The rows hold 10 crystals of space group P2/m that contain palladium. Their lattice parameter b and lattice parameter a are calculated values, obtained with PBEsol in the unnamed plane-wave code.

```json
[
  {"crystal": "Co3Ni4Pd", "b (Å)": 3.520, "a (Å)": 5.0092},
  {"crystal": "Ni2CuPdSn4", "b (Å)": 4.018, "a (Å)": 5.1395},
  {"crystal": "CuAuPd", "b (Å)": 2.895, "a (Å)": 4.5648},
  {"crystal": "Fe3Cu4Pd3Pt2", "b (Å)": 3.649, "a (Å)": 5.3408},
  {"crystal": "MnFe4Pd5", "b (Å)": 2.704, "a (Å)": 6.5209},
  {"crystal": "Mn4Fe3Pd3Pt2", "b (Å)": 3.731, "a (Å)": 5.3360},
  {"crystal": "Fe3Ni4Pd3Pt2", "b (Å)": 3.661, "a (Å)": 5.2630},
  {"crystal": "Co8PdRu", "b (Å)": 2.530, "a (Å)": 6.1571},
  {"crystal": "Fe3Ag4Pd3Pt2", "b (Å)": 3.803, "a (Å)": 5.5765},
  {"crystal": "Ta2Pd5Ir5", "b (Å)": 3.880, "a (Å)": 5.4852}
]
```

At the top for lattice parameter a stands MnFe4Pd5, with 6.5209 Å. At the bottom stands CuAuPd, with 4.5648 Å. Here the lattice parameter a of a crystal does not help to predict its lattice parameter b. The 3 crystals that contain copper have a mean lattice parameter a of 5.0150 Å. The others average 5.6211 Å.